Table of Fermi velocity and lattice parameter a for crystals with the Heusler structure

The table below lists Fermi velocity and lattice parameter a for 9 crystals with the Heusler structure, calculated with r2SCAN in the unnamed plane-wave code.

| crystal | mean Fermi velocity (×10⁵ m/s) | a (Å) |
|---|---|---|
| Al2FeCo | 3.961 | 5.665 |
| ZrTiNi2 | 3.316 | 6.195 |
| MgCo2Si | 2.838 | 5.637 |
| ZnNi2Ge | 6.852 | 5.736 |
| LiTiPt2 | 5.916 | 6.117 |
| LiZn2Rh | 9.169 | 5.958 |
| LiTa2Mo | 4.437 | 6.380 |
| TiTaNb2 | 4.220 | 6.573 |
| TaNb2W | 6.313 | 6.523 |

Knowing lattice parameter a gives no clear indication of Fermi velocity for these crystals. Of all entries, LiZn2Rh shows the highest Fermi velocity and MgCo2Si the lowest: 9.169 ×10⁵ m/s against 2.838 ×10⁵ m/s.